Table of density, formation energy and mean nearest-neighbour distance for crystals of space group R-3m that contain bismuth

The table lists the density, formation energy and mean nearest-neighbour distance of 10 crystals of space group R-3m that contain bismuth. I calculated all values with PET-MAD-S 1.6 in UPET.

<table>
<tr><th>crystal</th><th>density (g/cm³)</th><th>formation energy (eV/atom)</th><th>mean nearest-neighbour distance (Å)</th></tr>
<tr><td>CuBiBr4</td><td>5.74</td><td>−0.52</td><td>2.557</td></tr>
<tr><td>Zn6GaBi</td><td>7.71</td><td>0.15</td><td>2.648</td></tr>
<tr><td>GaBi</td><td>8.71</td><td>0.29</td><td>3.266</td></tr>
<tr><td>CuBiCl4</td><td>4.78</td><td>−0.74</td><td>2.430</td></tr>
<tr><td>V3Bi2</td><td>9.77</td><td>0.12</td><td>2.670</td></tr>
<tr><td>CuBiF4</td><td>6.88</td><td>−1.97</td><td>2.309</td></tr>
<tr><td>Bi2Se3</td><td>7.92</td><td>0.08</td><td>2.906</td></tr>
<tr><td>TlBi</td><td>10.85</td><td>0.05</td><td>3.525</td></tr>
<tr><td>Zn6InBi</td><td>7.73</td><td>0.13</td><td>2.663</td></tr>
<tr><td>Bi4Te2Se</td><td>8.10</td><td>−0.26</td><td>3.071</td></tr>
</table>

The mean nearest-neighbour distance is largest for TlBi (3.525 Å) and smallest for CuBiF4 (2.309 Å). The density and the mean nearest-neighbour distance tend to move together in this set: crystals with a higher density usually have a larger mean nearest-neighbour distance. The tendency does not hold for V3Bi2 and Bi4Te2Se. With 9.77 g/cm³ against 8.10 g/cm³, V3Bi2 has the higher density, but its mean nearest-neighbour distance, 2.670 Å, is smaller than that of Bi4Te2Se, 3.071 Å.